Density and mean nearest-neighbour distance of crystals that contain arsenic, a worked exercise

The density and mean nearest-neighbour distance of 11 crystals that contain arsenic appear in the table that follows. They come from calculations with PBE, carried out in CP2K. The mean atomic mass is simply worked out from the formula, and so stands apart from the calculated values.

```
crystal             density (g/cm³)  mean nearest-neighbour distance (Å)  mean atomic mass (u)
Al3Ga2InAs6 (P1)              4.394                               2.4979                 65.40
Ga2AsP (Ima2)                 4.540                               2.4196                 61.34
Ga4SbAsP2 (R3m)               4.657                               2.4451                 67.19
Ga2In3As2P3 (Cm)              4.703                               2.5196                 72.67
Zn2As2O7 (C2/m)               4.730                               1.7764                 35.69
AlGaIn2As3N (R3m)             5.038                               2.4019                 70.64
Ba3BiAs (P6_3/mmc)            5.131                               3.3206                139.18
MgHfAs2 (I-42d)               5.182                               2.6162                 88.16
LiTlSnAs2 (P-4m2)             5.250                               2.8176                 95.97
In3AsPN (P3m1)                5.365                               2.4240                 77.39
NbAsI (Cm)                    6.110                               2.6370                 98.24
```

As a general tendency, where the mean nearest-neighbour distance is larger, the mean atomic mass is higher too. This does not hold for every pair. Although the mean nearest-neighbour distance of Al3Ga2InAs6 (2.4979 Å) is larger than that of AlGaIn2As3N (2.4019 Å), the mean atomic mass of Al3Ga2InAs6 is lower: 65.40 u against 70.64 u. Of all the crystals listed, Ba3BiAs has the largest mean nearest-neighbour distance (3.3206 Å) and Zn2As2O7 the smallest (1.7764 Å).